## Computed change in volume per atom and substitution energy for indium-doped crystals

Below are 19 indium-doped crystals. The change in volume per atom and substitution energy in the table come from MACE-MPA-0+D3(BJ) calculations run in MACE.

```
crystal      crystal structure                                                                 defect  change in volume (%)  substitution energy (eV)
Zn4TeSe3                 P-43m                                             In-doped, cell of 32 atoms                 1.215                      0.63
Mg2GeO4                 spinel                                             In-doped, cell of 56 atoms                 1.739                      1.44
W2Mo2Se3S5                  Cm                                             In-doped, cell of 24 atoms                 2.785                      3.82
ZnS                zinc blende                                             In-doped, cell of 32 atoms                 1.358                      0.64
MgSiO3                    Cmcm                                             In-doped, cell of 60 atoms                 3.430                      5.00
Al4GaSb2As3               Imm2                                             In-doped, cell of 30 atoms                 1.472                      0.41
MgZnAl4O8                F-43m                                             In-doped, cell of 28 atoms                 4.341                      4.64
ZnHgS2                    P3m1                                             In-doped, cell of 32 atoms                -0.469                     -1.08
SiC                   wurtzite  In-doped, −0.75% biaxial strain in the (0001) plane, cell of 36 atoms                 1.120                      3.60
ZnGeO3                     R-3                                             In-doped, cell of 40 atoms                 2.316                      1.88
GeSnN2                    Ima2                                             In-doped, cell of 32 atoms                -0.302                      0.23
ZrHfSi2O8                I-4m2                                             In-doped, cell of 48 atoms                 2.961                      7.23
ZnCdTe2                   P3m1                                             In-doped, cell of 32 atoms                -0.303                      0.36
Cd5SeS4                     Cm                                             In-doped, cell of 30 atoms                -0.200                      0.23
GeSnS4                    P3m1                                             In-doped, cell of 24 atoms                -0.330                      0.52
ZrSe2                CdI2 type                                             In-doped, cell of 27 atoms                 1.917                      3.64
Cu2ZnSnSe4                 I-4                                             In-doped, cell of 32 atoms                 0.073                     -0.32
W4Se7S                    P3m1                                             In-doped, cell of 36 atoms                 0.833                      3.23
Sc3Al2GaN6                  Cm                                             In-doped, cell of 24 atoms                 6.370                      2.98
```

There is a tendency for the substitution energy to be higher where the change in volume per atom is larger. An exception to this is In-doped Mg2GeO4 compared with In-doped SiC. Its change in volume per atom is larger (1.739 % against 1.120 %), and still its substitution energy (1.44 eV) is lower than that of In-doped SiC (3.60 eV).

The substitution energy ranges from -1.08 eV for In-doped ZnHgS2 up to 7.23 eV for In-doped ZrHfSi2O8. The mean substitution energy is 5.28 eV among the 3 crystals that contain silicon and 1.45 eV among the others.

These are neutral defects, and the energies assume exchange of atoms with the pure elements.